A look at defect formation energy and density of states near the Fermi level across point defects in crystals that contain niobium

Here are 19 point defects in crystals that contain niobium, and for each one we've got the defect formation energy and density of states near the Fermi level, computed with r2SCAN using VASP 6.6.1.

```
crystal,crystal structure,defect,defect formation energy (eV),DOS within 0.4 eV of the Fermi level (states/eV per atom)
TaNbP2,Cm,"P vacancy (site 6 of 6), cell of 35 atoms",4.4,0.27
Nb3Ir,Pm-3n,"Ir-on-Nb antisite, cell of 32 atoms",2.0,0.71
TaNb3Al12,P2/m,"Al vacancy (site 2 of 6), cell of 31 atoms",3.0,0.35
Ta5NbC3,Cm,"Nb-on-C antisite (next to 1 Nb and 5 Ta), cell of 36 atoms",9.6,0.39
Sr2TiNbO6,P4/mmm,"O vacancy (next to 2 Ti), cell of 29 atoms",6.6,0.30
Nb2MoSi6,C222,"Nb vacancy, cell of 35 atoms",3.7,0.28
Nb3CN2,P-6m2,"Nb vacancy (next to 3 C and 3 N), cell of 23 atoms",4.2,0.31
TaNb2C3,P2/m,"Nb vacancy (site 3 of 3), cell of 23 atoms",4.5,0.29
Nb3S4,P6_3/m,"Nb vacancy, cell of 27 atoms",-0.7,0.42
TaNb5As6,P-6m2,"Nb vacancy (site 2 of 3), cell of 35 atoms",4.0,0.50
NbSiC2,R3m,"Si-on-C antisite (next to 3 Nb and 1 Si), cell of 28 atoms",2.5,0.35
ZrNbC2,R-3m,"Zr vacancy, cell of 27 atoms",6.6,0.23
TiNbAl6,C2/m,"Al vacancy (next to 8 Al, 2 Nb and 2 Ti), cell of 23 atoms",2.6,0.45
TiNbRu2O8,Cmmm,"H interstitial, cell of 25 atoms",-0.3,0.32
Nb10Si6C,P-31m,"Si vacancy, cell of 33 atoms",3.5,0.46
TiNbB4,P6/mmm,"B vacancy, cell of 53 atoms",1.4,0.21
TaNb3N4,Pmm2,"Nb vacancy (site 3 of 3), cell of 31 atoms",2.3,0.25
Hf3NbC4,R-3m,"Nb-on-Hf antisite (site 1 of 2), cell of 32 atoms",0.9,0.22
ZrHf3Nb4N8,P-6m2,"Hf-on-Nb antisite (site 2 of 2), cell of 32 atoms",-1.3,0.35
```

There's no obvious trend connecting density of states near the Fermi level with defect formation energy in these data. The highest density of states near the Fermi level in the table belongs to the Ir-on-Nb antisite in Nb3Ir, at 0.71 states/eV per atom, and the lowest to the B vacancy in TiNbB4, at 0.21 states/eV per atom.

A note on the defects: they are neutral, and the energies assume atoms are exchanged with the pure elements.